**A computational survey of net spin moment per atom and degree of spin polarisation near the Fermi level in crystals that contain titanium**

I calculated the net spin moment per atom and degree of spin polarisation near the Fermi level of 9 crystals that contain titanium with SCAN in VASP 6.6.1 and list the results in the table below. The column of mean atomic masses reflects only the composition given by each formula, not the calculations.

| crystal | structure | mean atomic mass (u) | net moment per atom (μB) | degree of spin polarisation (%) |
|---|---|---|---|---|
| TiCo4W | F-43m | 78 | 1.060 | 10.8 |
| LaTiAl2O6 | P-3m1 | 34 | 0.100 | 100.0 |
| TiVCrN3 | P3m1 | 32 | 0.663 | 30.7 |
| TiSi2 | fluorite | 35 | 0.282 | 26.5 |
| TiCo | CsCl type | 53 | 0.444 | 54.9 |
| TiGa2 | P6/mmm | 62 | 0.165 | 48.2 |
| Ti2MnOs | Heusler | 85 | 0.127 | 55.1 |
| HfTiCrN3 | I4mm | 53 | 0.306 | 24.2 |
| TiVP2 | Imm2 | 40 | 0.207 | 39.9 |

A higher degree of spin polarisation near the Fermi level mostly goes along with a smaller net spin moment per atom in this set. An exception is found for TiVCrN3 and HfTiCrN3: the degree of spin polarisation near the Fermi level of TiVCrN3 is higher (30.7 % against 24.2 %), yet its net spin moment per atom is larger (0.663 μB against 0.306 μB). I find the largest net spin moment per atom for TiCo4W and the smallest for LaTiAl2O6, at 1.060 μB and 0.100 μB respectively. The calculations say nothing about whether each of these crystals can be produced, and some have so far only been described on paper.